**The density of states near the Fermi level and maximum atomic spin moment of sheets that contain sulfur from calculation**

Using CP2K and LDA, we determined the density of states near the Fermi level and maximum atomic spin moment of 10 sheets that contain sulfur. The table summarizes these results. All calculations used structures previously relaxed with PBE+D3(BJ).

```
crystal,form,DOS within 0.2 eV of the Fermi level (states/eV per atom),max. spin moment of an atom (μB)
MnGa2S4,single layer,0.281,4.23
V2AsPS6,single layer,0.548,2.11
VSn2S6,single layer,0.435,1.13
VSnSeS3,2 layers,0.489,0.95
VSeS,single layer,0.576,0.85
VS2,4 layers,0.650,0.79
VSn2Se3S3,single layer,0.319,0.70
VCrS4,single layer,0.588,0.00
NiPS3,2 layers,0.645,0.00
CoSO,single layer,1.314,0.00
```

The calculations placed CoSO at the top of the range in density of states near the Fermi level, with 1.314 states/eV per atom, and MnGa2S4 at the bottom, with 0.281 states/eV per atom. The data showed a general tendency for the maximum atomic spin moment to be smaller where the density of states near the Fermi level was higher. The comparison of V2AsPS6 with VSn2Se3S3 ran counter to this: a density of states near the Fermi level of 0.548 states/eV per atom against 0.319 states/eV per atom came with a maximum atomic spin moment of 2.11 μB against 0.70 μB, so the maximum atomic spin moment of V2AsPS6 was larger.